**The density of states near the Fermi level and work function of films that contain titanium**

Using PBE in GPAW, we obtain the density of states near the Fermi level and work function of 18 films that contain titanium. The table below lists the results. The calculations start from crystal structures relaxed with PBEsol.

```
crystal            crystal structure                     film  DOS within 0.2 eV of the Fermi level (states/eV per atom)  work function (eV)
Ti2N(001)                   I4_1/amd                    6.6 Å                                                       0.68                 3.5
TiAl3(100)                    I4/mmm                    5.7 Å                                                       0.87                 4.4
TiB(001)                        Pnma                    4.5 Å                                                       0.99                 3.8
Ti3Mo3P2N4(10-10)                  –    7 Å, P at the surface                                                       0.64                 5.0
Ti3Ta2NbC3(11-20)                  –   9 Å, Nb at the surface                                                       0.79                 3.3
TiAl2(010)                      Cmmm                   12.1 Å                                                       0.46                 4.3
TiSi2(100)                      Fddd                    6.0 Å                                                       0.71                 4.0
TiW(010)                        Cmmm                   11.3 Å                                                       1.38                 4.6
Ti2Pt2Si3Ge(010)                   –  11 Å, Ge at the surface                                                       0.71                 3.9
Ti2C(11-20)                     R-3m                    4.6 Å                                                       1.19                 3.2
ZrTiSi2(100)                  Pmn2_1                    9.2 Å                                                       0.52                 3.7
TiMoSi2(100)                  Pmn2_1                    5.9 Å                                                       0.76                 4.4
HfTiSi4(110)                    F222                    4.2 Å                                                       0.47                 3.6
Ti2TaSi3(010)                      –  12 Å, Ta at the surface                                                       0.66                 3.9
TiV2W(110)                   Heusler                    8.7 Å                                                       1.60                 4.6
TiIrSi2(010)                  P2_1/m                    8.0 Å                                                       0.62                 4.8
HfTiSiC(100)                  Pmn2_1                    9.1 Å                                                       0.67                 3.3
HfTiN(100)                    Pmn2_1                    7.8 Å                                                       0.81                 3.3
```

Ti3Mo3P2N4(10-10) has the largest work function in the table, 5.0 eV, and Ti2C(11-20) has the smallest, 3.2 eV. In this table, the work function does not follow the density of states near the Fermi level in any clear way.